For 14 crystals that contain magnesium, the density, volume per atom and band gap below were computed with PBEsol using GPAW. No calculation is needed for the mean atomic mass: the formula gives it.

```
crystal         structure  density (g/cm³)  mean atomic mass (u)  volume per atom (Å³)  band gap (eV)
MgCuBi       half-Heusler             7.75                    99                 21.19            0.0
Mg3Zn3Te5Se          P3m1             4.63                    82                 29.46            1.0
Ca2Mg3CdSb4            Cm             4.52                    75                 27.66            0.6
CaMg2BiAs            P3m1             4.74                    75                 26.12            0.6
Sr2MgB2Se6           C2/m             4.40                    63                 23.85            1.0
MgHf2CdO6              R3             8.04                    59                 12.18            3.6
MgCd2S3              Imm2             4.00                    58                 23.87            1.7
MgCu2         cubic Laves             5.98                    50                 14.02            0.0
Mg2ZnCdSeS3          Amm2             3.63                    50                 22.96            1.5
Mg3As2              Pn-3m             3.16                    45                 23.40            0.6
MgGa2S4              Cccm             3.49                    42                 19.84            2.0
MgS                P6_3mc             2.08                    28                 22.55            3.3
MgAlSi4              P2/m             2.49                    27                 18.17            0.0
MgSiN2              I-42d             3.13                    20                 10.67            3.4
```

The density mostly rises with the mean atomic mass: a higher mean atomic mass tends to come with a higher density. The trend fails for Mg3Zn3Te5Se against MgHf2CdO6. With the higher mean atomic mass (82 u against 59 u), Mg3Zn3Te5Se has the lower density (4.63 g/cm³ against 8.04 g/cm³). Heavier atoms, yet lower density: the atoms of Mg3Zn3Te5Se take up more room than those of MgHf2CdO6 (29.46 Å³ against 12.18 Å³). MgHf2CdO6 and MgCd2S3 almost match in mean atomic mass (59 u against 58 u). Their densities, 8.04 g/cm³ and 4.00 g/cm³, do not. Averaged over the 4 crystals that contain sulfur, the density is 3.30 g/cm³, against 4.88 g/cm³ for the remainder.